### Lattice parameter a and density of crystals of the NiAs type that contain tellurium: calculated values

Calculations with LDA in VASP provided the lattice parameter a and density of the 7 crystals of the NiAs type that contain tellurium collected in the following table. The mean atomic mass follows from the formula of each compound and is included for reference, not as a calculated result.

```
crystal  a (Å)  mean atomic mass (u)  density (g/cm³)
SmTe      4.39                   139            7.270
LaTe      4.36                   133            6.768
PdTe      4.14                   117            9.421
ZrTe      3.67                   109            7.962
GeTe      4.08                   100            6.433
CoTe      3.83                    93            9.467
NiTe      3.94                    93            8.940
```

Among the crystals in the table, SmTe has the largest lattice parameter a, at 4.39 Å, and ZrTe has the smallest lattice parameter a, at 3.67 Å. A larger lattice parameter a is, for the most part, accompanied by a higher mean atomic mass. One deviation concerns NiTe and ZrTe. The lattice parameter a is larger for NiTe, at 3.94 Å against 3.67 Å, but the mean atomic mass of NiTe, 93 u, is lower than that of ZrTe, 109 u.